Crystals of space group P3m1: densities

The values of densities in the table come from HSE06 calculations in VASP on 15 crystals of space group P3m1. Unlike the other columns, the mean atomic mass depends only on the formula.

```
crystal,density (g/cm³),mean atomic mass (u)
Hg3Se2S,7.718,131.96
AlAgO2,6.471,41.71
CdHgSeS,6.399,106.01
Mg2HgAs2,6.112,79.81
AlAgTe2,6.027,97.51
AlAgSe2,5.677,73.20
AlInAs2,4.745,72.91
CdS,4.696,72.23
GeSiC2,4.689,31.18
AlAgS2,4.500,49.74
GaInP2,4.465,61.62
Al2SbAs,4.001,62.66
SiGe,3.928,50.36
Al3Ga2InP6,3.397,43.42
Al2PN,2.757,24.74
```

A higher mean atomic mass tends to go with a higher density in this set. An exception is CdS, whose mean atomic mass of 72.23 u is higher than that of AlAgO2 (41.71 u), while its density, 4.696 g/cm³, is lower than that of AlAgO2, 6.471 g/cm³. Although the atoms of CdS are heavier than those of AlAgO2, CdS has the lower density. Density is mean atomic mass over volume per atom, and the volume per atom of CdS (25.546 Å³) exceeds that of AlAgO2 (10.704 Å³). The table places Hg3Se2S at the top in density, with 7.718 g/cm³, and Al2PN at the bottom, with 2.757 g/cm³. The 3 crystals that contain mercury have a mean density of 6.743 g/cm³, the others one of 4.613 g/cm³.